The table holds the work function and density of states near the Fermi level of 15 films with (100) faces. All values are my own calculations with r2SCAN, run in VASP. The crystal structures were relaxed beforehand with PBEsol, not with the method used here.

| crystal | crystal structure | film | work function (eV) | DOS within 0.2 eV of the Fermi level (states/eV per atom) |
|---|---|---|---|---|
| NiAs2(100) | Pnnm | 9.3 Å | 4.852 | 0.3 |
| Al2NiPt(100) | Pmn2_1 | 6.2 Å | 4.782 | 0.4 |
| Pd2SiGe(100) | Pmn2_1 | 5.2 Å | 4.589 | 0.4 |
| YAlSi(100) | Cmcm | 6.0 Å | 3.462 | 0.5 |
| ZrHf3Si4(100) | – | 14 Å, Zr at the surface | 2.487 | 0.5 |
| LiMnAs(100) | P4/nmm | 5.7 Å | 3.364 | 0.5 |
| Mn2Sb(100) | P4/nmm | 3.9 Å | 4.232 | 0.5 |
| SrPd2Ge2(100) | I4/mmm | 8.7 Å | 3.836 | 0.5 |
| LaAl3Cu(100) | I4mm | 8.5 Å | 3.973 | 0.6 |
| Zr2Hf3TiN6(100) | C2/m | 4.7 Å | 3.291 | 0.6 |
| TiCoSi(100) | Pnma | 9.1 Å | 4.918 | 0.7 |
| LiZr(100) | P4/nmm | 7.5 Å | 3.034 | 0.9 |
| FeCo8(100) | I4/mmm | 7.4 Å | 4.437 | 0.9 |
| Ni4SiGe(100) | Pmn2_1 | 3.7 Å | 4.798 | 0.9 |
| TiNbCu2(100) | P2/m | 9.6 Å | 3.771 | 1.0 |

In this set the work function is smallest for ZrHf3Si4(100) (2.487 eV) and largest for TiCoSi(100) (4.918 eV). As far as I can tell, the work function and the density of states near the Fermi level vary independently in this table. The 3 crystals that contain zirconium have a mean work function of 2.937 eV, the others one of 4.251 eV. NiAs2(100) and TiCoSi(100) are almost equal in work function, at 4.852 eV and 4.918 eV. Their densities of states near the Fermi level, 0.3 states/eV per atom and 0.7 states/eV per atom, are not.